Computed ionisation energy, electron affinity and band gap of films that contain lithium

The ionisation energy, electron affinity and band gap of 6 films that contain lithium, calculated at the PW91 level with SIESTA 5.4.2, are listed in the table. The geometries used here were obtained from an earlier relaxation with PBEsol.

```
crystal         crystal structure    film  ionisation energy (eV)  electron affinity (eV)  band gap (eV)
LiAlO2(001)              P4_12_12   9.4 Å                     6.4                    2.50          3.901
Li2NbSbO6(010)               Amm2   6.6 Å                     7.7                    5.55          2.185
Li2MnO2(0001)               P-3m1  15.7 Å                     1.7                    0.63          1.030
Li3PS4(100)                 I-42m   8.3 Å                     5.5                    3.41          2.093
Li2LuBiS4(010)               C2/m   9.6 Å                     4.8                    3.67          1.139
LiAsSe2(010)                   Cc   5.4 Å                     5.3                    4.27          0.998
```

The largest band gap is found for LiAlO2(001) (3.901 eV), the smallest for LiAsSe2(010) (0.998 eV). In most cases, the ionisation energy is higher where the band gap is larger. This tendency is not followed by LiAlO2(001) and Li2NbSbO6(010). Although the band gap of LiAlO2(001) is larger (3.901 eV against 2.185 eV), its ionisation energy of 6.4 eV is lower than the 7.7 eV of Li2NbSbO6(010). The 3 crystals that contain oxygen show a mean band gap of 2.372 eV, compared with 1.410 eV for the remaining ones.